Using PBE+D3 in SIESTA 5.4.2, we calculated the lattice parameter a and band gap of 7 crystals of space group P2/m, and the results are listed below.

| crystal | a (Å) | band gap (eV) |
|---|---|---|
| BaCaMg4P4 | 7.244 | 1.248 |
| BaCaMg4As4 | 7.406 | 1.217 |
| BaCaMg4Sb4 | 7.827 | 0.864 |
| Zn2GaAgO4 | 5.440 | 0.597 |
| Cd4SiSnO8 | 5.593 | 0.559 |
| InAgI4 | 6.854 | 0.472 |
| BaCaMg4Bi4 | 7.948 | 0.427 |

Of all entries, BaCaMg4Bi4 has the largest lattice parameter a at 7.948 Å, and Zn2GaAgO4 has the smallest lattice parameter a at 5.440 Å. For these crystals, band gap and lattice parameter a do not follow each other in any clear way. A mean lattice parameter a of 7.606 Å applies to the 4 crystals that contain calcium, against 5.962 Å for all other entries. With one element replaced by its heavier group neighbour at each step, the lattice parameter a climbs throughout: BaCaMg4P4 7.244 Å, BaCaMg4As4 7.406 Å, BaCaMg4Sb4 7.827 Å, BaCaMg4Bi4 7.948 Å.